Here we collect calculated formation energy, lattice parameter c and band gap for 8 crystals of space group R-3c that contain oxygen. The calculations used WC and were run in SIESTA 5.4.2. The mean atomic mass is included for reference. It is fixed by the formula, not computed.

\begin{tabular}{lrrrr}
\hline
crystal & formation energy (eV/atom) & mean atomic mass (u) & c (Å) & band gap (eV) \\
\hline
ScInO3 & -2.5731 & 42 & 13.936 & 1.798 \\
Ti2O3 & -3.0942 & 29 & 13.866 & 0.000 \\
ScBiO3 & -2.4491 & 60 & 13.643 & 1.947 \\
ScAlO3 & -3.3788 & 24 & 12.463 & 3.975 \\
Al2O3 & -3.1205 & 20 & 13.007 & 5.929 \\
ScGaO3 & -2.7173 & 33 & 14.319 & 2.969 \\
LaAlO3 & -3.5089 & 43 & 13.090 & 3.784 \\
Ga2O3 & -1.9374 & 37 & 13.462 & 2.412 \\
\hline
\end{tabular}

Looking at the lattice parameter c column, the largest value is 14.319 Å for ScGaO3 and the smallest is 12.463 Å for ScAlO3. The lattice parameter c and the band gap tend to move in opposite directions here: a larger lattice parameter c usually comes with a smaller band gap.

ScGaO3 and Ti2O3 go against this trend. ScGaO3 has the larger lattice parameter c of the two (14.319 Å against 13.866 Å), yet its band gap (2.969 eV) is larger than that of Ti2O3 (0.000 eV). The series ScAlO3 12.463 Å, ScGaO3 14.319 Å, ScInO3 13.936 Å replaces one element by the next one down its group each time. The lattice parameter c does not follow a steady trend along it. Averaged over the 3 crystals that contain aluminium, the lattice parameter c is 12.853 Å. For the remaining crystals the mean is 13.845 Å.